### Calculated band gap, electron affinity and ionisation energy for single layers

Using VASP 6.6.1 with TPSS, band gap, electron affinity and ionisation energy were calculated for 8 single layers. The table gives the results. Geometries come from an earlier relaxation with PBEsol.

| crystal | band gap (eV) | electron affinity (eV) | ionisation energy (eV) |
|---|---|---|---|
| PdSeO3 | 1.3 | 3.989 | 5.30 |
| InI | 2.1 | 2.562 | 4.66 |
| As2Se3 | 0.8 | 4.323 | 5.15 |
| As2Te3 | 0.7 | 4.040 | 4.71 |
| WMoO4 | 1.2 | 5.390 | 6.56 |
| As2S3 | 1.1 | 4.340 | 5.47 |
| PbSeO3 | 1.2 | 5.115 | 6.32 |
| Hf4Se3S5 | 0.7 | 5.168 | 5.92 |

A higher ionisation energy tends to come with a larger electron affinity in this set. Not every pair fits. PdSeO3 has 5.30 eV for the ionisation energy and As2Se3 has 5.15 eV, but the electron affinity of PdSeO3 (3.989 eV) is smaller than that of As2Se3 (4.323 eV). Of all entries, WMoO4 has the largest electron affinity (5.390 eV) and InI the smallest (2.562 eV).